# Crystals of space group P-6 that contain germanium: lattice parameter c and volume per atom

The values of lattice parameter c and volume per atom shown here for 7 crystals of space group P-6 that contain germanium were obtained from calculations with LDA, run in VASP.

| crystal | c (Å) | volume per atom (Å³) |
|---|---|---|
| Hf3Co3Si2Ge | 3.76 | 13.90 |
| Nb3Co3Si2Ge | 3.61 | 13.08 |
| Pd3W3Si2Ge | 3.86 | 14.20 |
| Pd3W3SiGe2 | 3.93 | 14.50 |
| Ta3Co3Si2Ge | 3.61 | 13.02 |
| Zr3Co3Si2Ge | 3.79 | 14.27 |
| Ti3Co3Si2Ge | 3.64 | 12.49 |

No consistent trend in lattice parameter c appears in the series Ti3Co3Si2Ge 3.64 Å, Zr3Co3Si2Ge 3.79 Å, Hf3Co3Si2Ge 3.76 Å, although only one element changes, each time to the next member of its group. Crystals with a larger lattice parameter c tend to have a larger volume per atom as well, though not in every case. The tendency does not hold for Ti3Co3Si2Ge and Nb3Co3Si2Ge. Although the lattice parameter c of Ti3Co3Si2Ge is larger (3.64 Å compared with 3.61 Å), its volume per atom of 12.49 Å³ is smaller than the 13.08 Å³ of Nb3Co3Si2Ge.